**Calculated minimum direct gaps for crystals with the zinc-blende structure**

The table lists the minimum direct gaps of 7 crystals with the zinc-blende structure, calculated with TPSS in Quantum ESPRESSO. The geometries used here were relaxed with r2SCAN in an earlier step. The mean atomic mass comes from the chemical formula, not from the calculations.

| crystal | mean atomic mass (u) | minimum direct gap (eV) |
|---|---|---|
| LiF | 13.0 | 8.4 |
| SiC | 20.0 | 4.6 |
| BeS | 20.5 | 5.9 |
| BP | 20.9 | 3.7 |
| AlP | 29.0 | 3.6 |
| ZnS | 48.7 | 2.3 |
| HfC | 95.3 | 0.3 |

Where the minimum direct gap is larger, the mean atomic mass is usually lower. Compare BeS with SiC: the minimum direct gap is 5.9 eV against 4.6 eV, while the mean atomic mass is 20.5 u against 20.0 u, so BeS has the higher mean atomic mass despite the larger minimum direct gap. Of all entries, LiF reaches the largest minimum direct gap (8.4 eV) and HfC the smallest (0.3 eV).